The effective hole mass, density, effective electron mass and band gap in this table came from r2SCAN calculations run in VASP, one for each of the 11 crystals that contain phosphorus.

```
crystal       structure  hole mass (mₑ)  density (g/cm³)  electron mass (mₑ)  band gap (eV)
NaCaP             P-62m             0.5            2.299                0.32           1.75
Si3P4             P-43m             0.3            2.643                0.38           0.63
B2PN                R3m             0.3            3.143                0.40           0.56
GaB3P4               Cm             0.3            3.455                0.33           0.64
Be2SiGeAs2P2         P1             0.3            3.775                0.31           0.94
KIn3P2Te2         P-4m2             0.9            4.323                0.13           0.59
Al2In6AsP7         P3m1             0.3            4.356                0.11           1.45
Ga3In2P5            R3m             0.3            4.403                0.15           1.21
Al3Ga2Sb4P          R3m             0.1            4.486                0.10           0.37
In2CdGeP4         I-42m             0.2            4.642                0.09           1.13
Ga5SbAs3P            Cm             0.1            5.166                0.06           0.77
```

Looking down the density column, Ga5SbAs3P came out on top with 5.166 g/cm³, while NaCaP was at the other end with 2.299 g/cm³. Crystals whose density was higher usually had an effective electron mass that was smaller, with some exceptions. An exception we marked was B2PN. Its density of 3.143 g/cm³ was higher than the 2.299 g/cm³ of NaCaP, but its effective electron mass of 0.40 mₑ came out larger than the 0.32 mₑ of NaCaP. When we split the table, the 4 crystals that contain indium averaged a density of 4.431 g/cm³ and the rest one of 3.567 g/cm³.